For 11 crystals of space group P-31m, the lattice parameter c, shear modulus and minimum optical phonon frequency were calculated with PET-OMAD-S using UPET, and the table gives the results.

| crystal | c (Å) | shear modulus (GPa) | min. optical phonon at Γ (cm⁻¹) |
|---|---|---|---|
| CaTa2O6 | 4.9455 | 52 | 26.72 |
| AuPd2Te6 | 4.9479 | 30 | 44.42 |
| HgAs2O6 | 4.9811 | 42 | 102.99 |
| Nb2PbO6 | 5.2562 | 39 | -74.48 |
| SrSb2O6 | 5.3668 | 45 | 119.17 |
| PbSb2O6 | 5.3671 | 43 | 73.46 |
| Nb6C5N | 5.3780 | 149 | 167.68 |
| SrAs2O6 | 5.4292 | 58 | 123.16 |
| PbAs2O6 | 5.4819 | 54 | 80.80 |
| BaW2O6 | 5.5104 | 22 | 69.23 |
| MgSn2Br6 | 6.3093 | 11 | 23.34 |

The highest minimum optical phonon frequency in the table belongs to Nb6C5N, at 167.68 cm⁻¹, and the lowest to Nb2PbO6, at -74.48 cm⁻¹. Where the shear modulus is higher, the minimum optical phonon frequency is usually higher too. The tendency fails for CaTa2O6 and HgAs2O6. Although CaTa2O6 has the higher shear modulus, 52 GPa against 42 GPa, its minimum optical phonon frequency of 26.72 cm⁻¹ is lower than the 102.99 cm⁻¹ of HgAs2O6. Of the crystals listed, 3 contain lead. Their mean minimum optical phonon frequency is 26.59 cm⁻¹, while that of the others is 84.59 cm⁻¹. Any negative phonon frequency listed here is an imaginary frequency, so the structure is not stable in this form.